This entry records effective electron mass and effective hole mass for 8 sheets that contain selenium. None of the values are measured: each comes from an LDA (VWN) calculation in FLEUR MaX-R8.1. The geometries used here come from an earlier relaxation with PBE+D3(BJ).

| crystal | form | electron mass (mₑ) | hole mass (mₑ) |
|---|---|---|---|
| ZrSe2 | single layer | 0.325 | 0.2 |
| SnSeS | 4 layers | 0.348 | 0.3 |
| BiSbTe2Se | single layer | 0.094 | 0.5 |
| Bi2TeSe2 | 3 layers | 0.082 | 0.5 |
| WSeS | 3 layers | 0.545 | 0.7 |
| InSe | 3 layers | 0.129 | 1.4 |
| In2TeSe | 2 layers | 0.127 | 1.5 |
| GaSe | 3 layers | 0.124 | 1.7 |

Sorting by effective electron mass does not bring the effective hole mass into any recognisable order here. The 3 crystals that contain tellurium have a mean effective electron mass of 0.101 mₑ, against 0.294 mₑ for the others.